The following maximum atomic spin moment, gap between filled and empty levels and defect formation energy of 10 gallium vacancies in crystals that contain nitrogen were calculated with VASP at the PBEsol level.

| crystal | crystal structure | defect | max. spin moment of an atom (μB) | gap between filled and empty levels (eV) | defect formation energy (eV) |
|---|---|---|---|---|---|
| Ga5InN6 | R3 | Ga vacancy (site 2 of 3), cell of 23 atoms | 0.504 | 0.209 | 7.6 |
| AlGa3In2N6 | Cm | Ga vacancy (site 3 of 3), cell of 23 atoms | 0.486 | 0.000 | 7.4 |
| AlGa2N3 | Cm | Ga vacancy (site 1 of 4), cell of 23 atoms | 0.482 | 0.000 | 7.5 |
| Al2GaInN4 | Cm | Ga vacancy (site 1 of 2), cell of 31 atoms | 0.458 | 0.000 | 7.4 |
| AlGa5N6 | P31m | Ga vacancy (site 1 of 2), cell of 35 atoms | 0.443 | 0.040 | 7.6 |
| GaIn2N3 | Imm2 | Ga vacancy, cell of 29 atoms | 0.434 | 0.086 | 7.5 |
| Al2Ga3N5 | Cm | Ga vacancy (site 1 of 3), cell of 29 atoms | 0.431 | 0.467 | 7.6 |
| ScAl3Ga2N6 | Cm | Ga vacancy (site 1 of 2), cell of 35 atoms | 0.428 | 0.199 | 7.6 |
| GaAl3N4 | P-42m | Ga vacancy, −3% biaxial strain in the (001) plane, cell of 31 atoms | 0.420 | 0.456 | 7.6 |
| Al4GaN5 | R3m | Ga vacancy, cell of 39 atoms | 0.407 | 0.000 | 7.5 |

Crystals with a larger gap between filled and empty levels mostly have a higher defect formation energy as well, though not without exception. The Ga vacancy in GaIn2N3 and the Ga vacancy in AlGa5N6 go against this tendency: the Ga vacancy in GaIn2N3 has the larger gap between filled and empty levels (0.086 eV against 0.040 eV), yet its defect formation energy is lower (7.5 eV against 7.6 eV).